### Crystals of three elements: calculated density, mean nearest-neighbour distance and formation energy

Calculations with r2SCAN in VASP yielded the density, mean nearest-neighbour distance and formation energy of 13 crystals of three elements, which are listed below. Only the mean atomic mass is taken directly from the formula rather than from the calculations.

```
crystal           mean atomic mass (u)  density (g/cm³)  mean nearest-neighbour distance (Å)  formation energy (eV/atom)
Al8P3N5 (P3m1)                   23.68              2.9                                 2.00                      −1.010
CaZrO3 (P4mm)                    35.86              4.2                                 2.10                      −3.512
NaNi4Sb12 (Im-3)                101.11              7.2                                 2.64                      −0.170
HfTi3Si4 (Pmmm)                  54.30              5.9                                 2.64                      −0.493
Pd6Si2Ge (P-62m)                 85.26              9.8                                 2.47                      −0.610
Zr3GeO8 (P4/mmm)                 39.52              6.2                                 2.17                      −3.024
MgCd3O4 (Pm-3m)                  53.19              7.1                                 2.32                      −1.601
Si4Ge7Sn3 (R3m)                  69.78              4.7                                 2.45                       0.086
KHgSb (P6_3mc)                  120.48              5.0                                 3.05                      −0.373
Au4PbBi (F-43m)                 200.68             15.4                                 3.01                      −0.034
ZnPbSe2 (R-3m)                  107.63              7.5                                 2.80                      −0.561
Mg3WO6 (P2_1/c)                  35.27              5.7                                 1.95                      −2.760
VMoC2 (P4/mmm)                   42.73              7.3                                 2.13                      −0.235
```

The highest formation energy in the table is that of Si4Ge7Sn3, at 0.086 eV/atom, whereas CaZrO3, at −3.512 eV/atom, has the lowest. The data suggest that the formation energy is generally higher in crystals whose mean atomic mass is higher. Not all crystals follow this pattern. The mean atomic mass is higher for Pd6Si2Ge (85.26 u) than for VMoC2 (42.73 u), whereas the formation energy of Pd6Si2Ge (−0.610 eV/atom) is lower than that of VMoC2 (−0.235 eV/atom). The mean formation energy is −2.724 eV/atom for the 4 crystals that contain oxygen and −0.378 eV/atom for the rest of the set.